Calculations with PBE in VASP 6.6.1 yield the bulk modulus and density of the 13 crystals that contain nitrogen in the table.

| crystal | structure | bulk modulus (GPa) | density (g/cm³) |
|---|---|---|---|
| Cu3Ag3N2 | P-4m2 | 89.1 | 6.6 |
| Al5P4N | Imm2 | 92.1 | 2.5 |
| MgSnN2 | I-42d | 120.6 | 5.0 |
| GaIn2N3 | P3m1 | 131.7 | 6.4 |
| ZnSnN2 | P-4m2 | 134.2 | 6.3 |
| CdSiN2 | P3m1 | 135.8 | 5.6 |
| ScN | zinc blende | 140.6 | 3.3 |
| LuY3N4 | Pm-3m | 163.8 | 7.2 |
| ZnSiN2 | R3m | 167.8 | 4.7 |
| ZrSiN2 | P4/mmm | 189.8 | 5.3 |
| Sc2AlN3 | Immm | 207.5 | 4.1 |
| AlGa2N3 | P-3m1 | 223.7 | 6.2 |
| TaWMoN3 | R3 | 351.8 | 13.2 |

The density of TaWMoN3, 13.2 g/cm³, is the highest in the table, and that of Al5P4N, 2.5 g/cm³, is the lowest. The values of density and bulk modulus in the table appear unrelated.